**Crystals of space group P4/mmm: Poisson's ratio and transverse speed of sound**

Calculations with r2SCAN in the unnamed code provide the Poisson's ratio and transverse speed of sound of the 11 crystals of space group P4/mmm shown in the table below.

| crystal | Poisson's ratio | transverse speed of sound (km/s) |
|---|---|---|
| ZrAg | 0.386 | 1.8 |
| Lu2Ga8Cu | 0.292 | 2.2 |
| CdCo2Si | 0.281 | 3.2 |
| Mn4Co3Pt | 0.275 | 3.2 |
| Al2NiCu | 0.291 | 3.6 |
| BaCaHf2O6 | 0.265 | 3.6 |
| Mg2ZnCdO4 | 0.278 | 3.9 |
| Hf2CN | 0.195 | 3.9 |
| RhRu | 0.241 | 4.0 |
| Al2NiRu | 0.254 | 4.0 |
| Y2Sc5AlN8 | 0.203 | 5.6 |

Crystals with a higher Poisson's ratio tend, on the whole, to have a lower transverse speed of sound. Al2NiCu departs from this tendency. Its Poisson's ratio is higher than that of Mn4Co3Pt (0.291 against 0.275), yet its transverse speed of sound is higher (3.6 km/s against 3.2 km/s). Of the crystals in the table, 3 contain aluminium. Their mean transverse speed of sound is 4.4 km/s, while that of the remaining crystals is 3.2 km/s. The transverse speed of sound ranges from 1.8 km/s for ZrAg to 5.6 km/s for Y2Sc5AlN8.